Crystals of three elements: Young's modulus, elastic constant C12 and elastic constant C13

Below are the Young's modulus, elastic constant C12 and elastic constant C13 of 13 crystals of three elements. We calculated them with SevenNet-l3i5, using SevenNet.

```
crystal           Young's modulus (GPa)  C12 (GPa)  C13 (GPa)
RbKBr2 (P4/mmm)                      16          4       4.55
LiCuI2 (P4/mmm)                      31         20      28.67
MgZnTe2 (P3m1)                       39         30      23.61
Ga2SbP (P-4m2)                       77         32      41.96
Mg4AsBr5 (P-62m)                     24         33      17.14
GePb2C (P-4m2)                       37         36      38.15
RbBiF4 (R-3m)                        48         43      22.83
CdAgN (P-6m2)                        53         64      46.21
AlCuO2 (R-3m)                       190         79      95.03
Mg2GeO4 (I-42d)                     102         83      76.94
Hf5SiN8 (R-3m)                      181        161     142.53
HgSiO3 (R32)                         57        206      97.35
FeNiPt2 (P-6m2)                     175        313     217.06
```

On the whole, a crystal with a higher elastic constant C13 also has a higher elastic constant C12. This is a tendency, not a law. LiCuI2 is an exception. Its elastic constant C13 is higher than that of Mg4AsBr5 (28.67 GPa against 17.14 GPa). Yet its elastic constant C12 is lower: 20 GPa against 33 GPa. The same happens with Ga2SbP and RbBiF4. Of the two, Ga2SbP has the higher elastic constant C13: 41.96 GPa as against 22.83 GPa. But the elastic constant C12 of Ga2SbP is lower than that of RbBiF4, at 32 GPa as against 43 GPa. FeNiPt2 has the highest elastic constant C12 in the table, at 313 GPa. RbKBr2 has the lowest elastic constant C12, at 4 GPa.